# Calculated band gaps for crystals that contain nitrogen

For 7 crystals that contain nitrogen we calculated the band gaps with revPBE, using PySCF 2.15.1, and the results are collected in the table below. Each structure was first relaxed with PBEsol, and these calculations started from the result. The mean atomic mass is not a result of the calculations but follows directly from the formula.

| crystal | band gap (eV) | mean atomic mass (u) |
|---|---|---|
| YAl3N4 (P3m1) | 2.457 | 28.2 |
| Si3Ge3N8 (P-6) | 3.470 | 29.6 |
| WMoN2 (P-3m1) | 0.000 | 77.0 |
| ZrMoN2 (P-3m1) | 0.000 | 53.8 |
| Si3N4 (Fd-3m) | 3.417 | 20.0 |
| MoN (NiAs type) | 0.000 | 55.0 |
| InAlN2 (P4/mmm) | 1.258 | 42.5 |

The mean band gap is 0.000 eV among the 3 crystals that contain molybdenum and 2.651 eV among those that do not. As a rule, though not in every case, the crystals with a larger band gap are those with a lower mean atomic mass. Si3Ge3N8 and YAl3N4 run against this tendency. Although the band gap of Si3Ge3N8 is larger, 3.470 eV as against 2.457 eV, its mean atomic mass (29.6 u) is higher than that of YAl3N4 (28.2 u).